# A table of formation energy, mean nearest-neighbour distance and density for crystals of space group C2/m

For 10 crystals of space group C2/m, the formation energy, mean nearest-neighbour distance and density were calculated with SevenNet-l3i5 in SevenNet 0.13.0, and the results are collected below. Unlike the other columns, the mean atomic mass is not calculated but taken from the chemical formula. These results say nothing about whether every crystal listed can be synthesised, and some are known only as computed structures.

```
crystal     formation energy (eV/atom)  mean nearest-neighbour distance (Å)  density (g/cm³)  mean atomic mass (u)
Ca2ZrTiO6                       -3.169                                2.067             4.18                  31.5
Ca4AgAuO6                       -1.965                                2.227             5.44                  46.8
CsSrFe4As4                      -0.390                                2.526             6.18                  74.4
FeCo2Se4                        -0.289                                2.390             6.97                  69.9
Ti3Bi4O12                       -2.082                                2.003             7.65                  61.7
NbWGe4                          -0.073                                2.711             9.88                  94.5
TaW3Si6Ge2                      -0.271                                2.649            10.05                  87.2
W2As3                           -0.112                                2.535            11.04                 118.5
LiAu7O4                         -0.243                                1.985            12.00                 120.8
IrGe                            -0.256                                2.530            13.57                 132.4
```

On the whole, the mean atomic mass is higher where the formation energy is higher, although the rule is not strict. One exception is NbWGe4, which has a higher formation energy than IrGe (-0.073 eV/atom against -0.256 eV/atom) but a lower mean atomic mass (94.5 u against 132.4 u). If we separate the 4 crystals that contain oxygen from the rest, their mean formation energy is -1.865 eV/atom, compared with -0.232 eV/atom for the rest.